Maximum zone-centre phonon frequency without LO shift, elastic constant C33, bulk modulus and mean nearest-neighbour distance for a set of crystals that contain copper

For 11 crystals that contain copper, the maximum zone-centre phonon frequency without LO shift, elastic constant C33, bulk modulus and mean nearest-neighbour distance were calculated with PET-MAD-S 1.6, using UPET, and are collected in the table below.

```json
[
  {"crystal": "Cu2HgSnTe4 (I-4)", "max. phonon at Γ, no LO shift (cm⁻¹)": 174.3, "C33 (GPa)": 59.3, "bulk modulus (GPa)": 46.83, "mean nearest-neighbour distance (Å)": 2.64},
  {"crystal": "Cu2PtRh (P4mm)", "max. phonon at Γ, no LO shift (cm⁻¹)": 244.8, "C33 (GPa)": 227.6, "bulk modulus (GPa)": 189.32, "mean nearest-neighbour distance (Å)": 2.56},
  {"crystal": "ZrZnCu2Se4 (I-42m)", "max. phonon at Γ, no LO shift (cm⁻¹)": 258.6, "C33 (GPa)": 76.3, "bulk modulus (GPa)": 65.51, "mean nearest-neighbour distance (Å)": 2.44},
  {"crystal": "GaCuSeS (P3m1)", "max. phonon at Γ, no LO shift (cm⁻¹)": 312.3, "C33 (GPa)": 137.6, "bulk modulus (GPa)": 69.30, "mean nearest-neighbour distance (Å)": 2.30},
  {"crystal": "AlCu2Ag (P-3m1)", "max. phonon at Γ, no LO shift (cm⁻¹)": 327.7, "C33 (GPa)": 219.1, "bulk modulus (GPa)": 113.10, "mean nearest-neighbour distance (Å)": 2.60},
  {"crystal": "Al3CuAg (P3m1)", "max. phonon at Γ, no LO shift (cm⁻¹)": 332.3, "C33 (GPa)": 153.3, "bulk modulus (GPa)": 97.25, "mean nearest-neighbour distance (Å)": 2.52},
  {"crystal": "Al4CuIr (I422)", "max. phonon at Γ, no LO shift (cm⁻¹)": 342.0, "C33 (GPa)": 228.0, "bulk modulus (GPa)": 124.06, "mean nearest-neighbour distance (Å)": 2.55},
  {"crystal": "YHfCu2Si4 (P4mm)", "max. phonon at Γ, no LO shift (cm⁻¹)": 353.6, "C33 (GPa)": 168.3, "bulk modulus (GPa)": 111.56, "mean nearest-neighbour distance (Å)": 2.55},
  {"crystal": "LiCuBrCl (P3m1)", "max. phonon at Γ, no LO shift (cm⁻¹)": 370.6, "C33 (GPa)": 57.7, "bulk modulus (GPa)": 37.78, "mean nearest-neighbour distance (Å)": 2.38},
  {"crystal": "TiAl4Cu (I4/mmm)", "max. phonon at Γ, no LO shift (cm⁻¹)": 381.6, "C33 (GPa)": 151.7, "bulk modulus (GPa)": 75.08, "mean nearest-neighbour distance (Å)": 2.62},
  {"crystal": "ZrCuN2 (P3m1)", "max. phonon at Γ, no LO shift (cm⁻¹)": 685.8, "C33 (GPa)": 370.6, "bulk modulus (GPa)": 204.25, "mean nearest-neighbour distance (Å)": 2.00}
]
```

The elastic constant C33 mostly follows the bulk modulus: crystals with a higher bulk modulus generally show a higher elastic constant C33. Not every pair follows the tendency. Cu2PtRh has the higher bulk modulus (189.32 GPa, compared with 124.06 GPa for Al4CuIr), yet its elastic constant C33 is lower (227.6 GPa, compared with 228.0 GPa). With 370.6 GPa, the elastic constant C33 of ZrCuN2 is the highest in the table. The elastic constant C33 of LiCuBrCl, 57.7 GPa, is the lowest.